### Crystals that contain cobalt: maximum zone-centre phonon frequency without LO shift, elastic constant C44, elastic constant C11 and elastic constant C12

For 10 crystals that contain cobalt I ran PET-OMat-S calculations in UPET. The table gives the resulting maximum zone-centre phonon frequency without LO shift, elastic constant C44, elastic constant C11 and elastic constant C12.

```
crystal	structure	max. phonon at Γ, no LO shift (cm⁻¹)	C44 (GPa)	C11 (GPa)	C12 (GPa)
TiNbAl2Co4	P4/mmm	386	110	325.1	103.7
Fe2CoPd	P-6m2	235	28	165.3	115.4
Mn5Co9	P3m1	281	104	237.0	7.3
CoCuAg	P3m1	232	36	214.3	107.8
Co3Ni2Si10	R-3m	382	51	239.1	120.9
Co2Ni3Si10	I4/mmm	391	63	223.0	97.6
Mn2CoAgSb2	R3m	241	36	127.2	72.5
VCo2MoSb4	P-6m2	258	96	166.7	83.6
FeCo2Pd4	R-3m	239	61	267.1	122.8
CoNiW4	R-3m	227	6	297.8	246.9
```

A higher maximum zone-centre phonon frequency without LO shift tends to go with a higher elastic constant C44, though not in every case. Compare Co3Ni2Si10 and VCo2MoSb4. The maximum zone-centre phonon frequency without LO shift of Co3Ni2Si10 is higher (382 cm⁻¹ against 258 cm⁻¹), but its elastic constant C44, 51 GPa, is lower than that of VCo2MoSb4, 96 GPa. I see one more departure in Co2Ni3Si10 and Mn5Co9. Although Co2Ni3Si10 has the higher maximum zone-centre phonon frequency without LO shift at 391 cm⁻¹ (Mn5Co9: 281 cm⁻¹), the elastic constant C44 of Co2Ni3Si10 is lower, at 63 GPa compared with 104 GPa for Mn5Co9. Of all entries, Co2Ni3Si10 has the highest maximum zone-centre phonon frequency without LO shift (391 cm⁻¹) and CoNiW4 the lowest (227 cm⁻¹). 3 crystals contain nickel. Their maximum zone-centre phonon frequency without LO shift averages 333 cm⁻¹, against 267 cm⁻¹ for the remaining ones. The maximum zone-centre phonon frequency without LO shift hardly differs between TiNbAl2Co4 (386 cm⁻¹) and Co3Ni2Si10 (382 cm⁻¹). The elastic constant C44 does: 110 GPa against 51 GPa.